This table collects WC results for the net spin moments per atom of 8 crystals that contain antimony. I performed the calculations with GPAW. The geometries come from an earlier relaxation with PBEsol, not from the method used for the properties. The column of mean atomic masses reflects only the composition given by each formula, not the calculations.

| crystal | structure | net moment per atom (μB) | mean atomic mass (u) |
|---|---|---|---|
| TiAlSb2O6 | Pmm2 | 0.07 | 41.4 |
| VPb2SbO6 | Amm2 | 0.14 | 68.3 |
| ScFeSb2O6 | R3m | 0.50 | 44.0 |
| GaFeSb2O6 | R3 | 0.50 | 46.5 |
| VMnSbAs | P3m1 | 0.87 | 75.6 |
| MnIrSb | half-Heusler | 1.02 | 123.0 |
| CaMn2Sb2 | P-3m1 | 1.18 | 78.7 |
| BaMn2Sb2 | I4/mmm | 1.40 | 98.1 |

A higher mean atomic mass mostly goes along with a larger net spin moment per atom in this set. Compare VPb2SbO6 and ScFeSb2O6. The mean atomic mass of VPb2SbO6 is higher (68.3 u against 44.0 u), but its net spin moment per atom is smaller (0.14 μB against 0.50 μB), contrary to the tendency.